This table covers 11 crystals of space group R-3m. It gives their density of states near the Fermi level and formation energy, calculated with LDA. The program was Quantum ESPRESSO. The mass column needs no calculation. The formula fixes it.

| crystal | DOS within 0.2 eV of the Fermi level (states/eV per atom) | formation energy (eV/atom) | mean atomic mass (u) |
|---|---|---|---|
| In2Fe4Co | 0.675 | 0.13 | 73.1 |
| Ni2Cu5 | 0.527 | 0.00 | 62.2 |
| Ga2Fe4Co | 0.829 | −0.16 | 60.3 |
| Cd4Te3Se | 0.392 | −0.29 | 113.9 |
| Al2Fe4Co | 0.803 | −0.29 | 48.0 |
| Mo2P2O | 0.564 | −0.53 | 54.0 |
| Hf3TiC4 | 0.147 | −0.97 | 78.9 |
| V2CO | 0.510 | −1.40 | 32.5 |
| TaNb4N5 | 0.454 | −1.40 | 62.3 |
| Sc5P2N3 | 0.261 | −1.89 | 32.9 |
| Zr2Ti3N5 | 0.381 | −2.14 | 39.6 |

As a rule, the density of states near the Fermi level is higher where the formation energy is higher. The rule is not strict. Not every pair fits. For Ni2Cu5 the formation energy is 0.00 eV/atom and the density of states near the Fermi level is 0.527 states/eV per atom. For Al2Fe4Co they are −0.29 eV/atom and 0.803 states/eV per atom. The density of states near the Fermi level of Ni2Cu5 is lower, although its formation energy is higher. Series: Al2Fe4Co 0.803 states/eV per atom, Ga2Fe4Co 0.829 states/eV per atom, In2Fe4Co 0.675 states/eV per atom. One element is replaced by the next one down its group. The density of states near the Fermi level shows no steady trend.